### Point defects in crystals that contain aluminium and their maximum shift of a host atom, outward shift of the neighbours and defect formation energy

The table contains 10 point defects in crystals that contain aluminium. For each crystal it shows the maximum shift of a host atom, outward shift of the neighbours and defect formation energy, calculated with SevenNet-0 in SevenNet.

| crystal | crystal structure | defect | max. shift of a host atom (Å) | mean outward shift of neighbours (Å) | defect formation energy (eV) |
|---|---|---|---|---|---|
| Al2In4Sb3P3 | P3m1 | P vacancy (site 2 of 3), cell of 35 atoms | 0.67 | -0.4 | 1.989 |
| Al2InSb2As | I-4m2 | As vacancy, cell of 29 atoms | 0.52 | -0.5 | 2.914 |
| MgAl2 | Cmcm | Mg vacancy, cell of 35 atoms | 0.52 | -0.1 | 0.426 |
| Al3InO6 | R3 | Al vacancy (site 3 of 3), cell of 39 atoms | 0.22 | 0.2 | 10.704 |
| HfAl3 | I4/mmm | Hf vacancy, cell of 31 atoms | 0.14 | -0.1 | 0.638 |
| AlFe2B2 | Cmmm | Al-on-Fe antisite, cell of 25 atoms | 0.12 | 0.1 | 0.845 |
| Al3NiRh2 | P-3m1 | Rh vacancy, cell of 35 atoms | 0.11 | -0.1 | 1.939 |
| Al6Co3NiRu2 | Pmmm | Al vacancy (next to 6 Al, 4 Co and 4 Ru), cell of 23 atoms | 0.07 | 0.0 | 3.576 |
| LiAl2Ni | Heusler | Ni vacancy, cell of 31 atoms | 0.03 | 0.0 | 1.948 |
| AlPtMo6 | Pm-3 | Al-on-Pt antisite, cell of 32 atoms | 0.01 | 0.0 | 0.047 |

The highest defect formation energy in the table belongs to the Al vacancy in Al3InO6 (10.704 eV), and the lowest to the Al-on-Pt antisite in AlPtMo6 (0.047 eV). Knowing the maximum shift of a host atom of a crystal in this table does not tell us much about its defect formation energy. Averaged over the 3 crystals that contain indium, the defect formation energy is 5.202 eV. Averaged over the rest, it is 1.346 eV.